Calculated values of maximum zone-centre phonon frequency without LO shift, mean nearest-neighbour distance and minimum optical phonon frequency for 11 crystals of three elements follow. Method: PET-OMat-S. Program: UPET.

```json
[
  {"crystal": "InAlN2 (R3m)", "max. phonon at Γ, no LO shift (cm⁻¹)": 703, "mean nearest-neighbour distance (Å)": 1.966, "min. optical phonon at Γ (cm⁻¹)": 143.6},
  {"crystal": "AlFeO3 (R32)", "max. phonon at Γ, no LO shift (cm⁻¹)": 666, "mean nearest-neighbour distance (Å)": 1.934, "min. optical phonon at Γ (cm⁻¹)": 194.1},
  {"crystal": "W3Mo2N5 (Amm2)", "max. phonon at Γ, no LO shift (cm⁻¹)": 572, "mean nearest-neighbour distance (Å)": 2.188, "min. optical phonon at Γ (cm⁻¹)": 56.8},
  {"crystal": "FePtSi2 (P2_1)", "max. phonon at Γ, no LO shift (cm⁻¹)": 377, "mean nearest-neighbour distance (Å)": 2.385, "min. optical phonon at Γ (cm⁻¹)": 65.3},
  {"crystal": "Nb3AsP2 (Fdd2)", "max. phonon at Γ, no LO shift (cm⁻¹)": 377, "mean nearest-neighbour distance (Å)": 2.564, "min. optical phonon at Γ (cm⁻¹)": 127.1},
  {"crystal": "Hf3Si4Ge7 (Cm)", "max. phonon at Γ, no LO shift (cm⁻¹)": 347, "mean nearest-neighbour distance (Å)": 2.519, "min. optical phonon at Γ (cm⁻¹)": -45.8},
  {"crystal": "Al2AgAu (Cmmm)", "max. phonon at Γ, no LO shift (cm⁻¹)": 280, "mean nearest-neighbour distance (Å)": 2.698, "min. optical phonon at Γ (cm⁻¹)": -81.7},
  {"crystal": "NiRe2Sn (Ama2)", "max. phonon at Γ, no LO shift (cm⁻¹)": 232, "mean nearest-neighbour distance (Å)": 2.579, "min. optical phonon at Γ (cm⁻¹)": 46.7},
  {"crystal": "Ga2TeS (P4/mmm)", "max. phonon at Γ, no LO shift (cm⁻¹)": 195, "mean nearest-neighbour distance (Å)": 2.760, "min. optical phonon at Γ (cm⁻¹)": -127.9},
  {"crystal": "Ge3SeS2 (I4/mmm)", "max. phonon at Γ, no LO shift (cm⁻¹)": 188, "mean nearest-neighbour distance (Å)": 2.695, "min. optical phonon at Γ (cm⁻¹)": -128.7},
  {"crystal": "Na2IBr (P4/mmm)", "max. phonon at Γ, no LO shift (cm⁻¹)": 152, "mean nearest-neighbour distance (Å)": 3.150, "min. optical phonon at Γ (cm⁻¹)": 41.5}
]
```

The largest mean nearest-neighbour distance belongs to Na2IBr, at 3.150 Å. The smallest mean nearest-neighbour distance belongs to AlFeO3, at 1.934 Å. A higher maximum zone-centre phonon frequency without LO shift mostly goes with a smaller mean nearest-neighbour distance in this table. InAlN2 runs against this: its maximum zone-centre phonon frequency without LO shift is higher than that of AlFeO3 (703 cm⁻¹ against 666 cm⁻¹), yet its mean nearest-neighbour distance is larger (1.966 Å against 1.934 Å).

Phonon table: negative values mark imaginary frequencies. Any imaginary frequency indicates that the structure is not stable in this arrangement.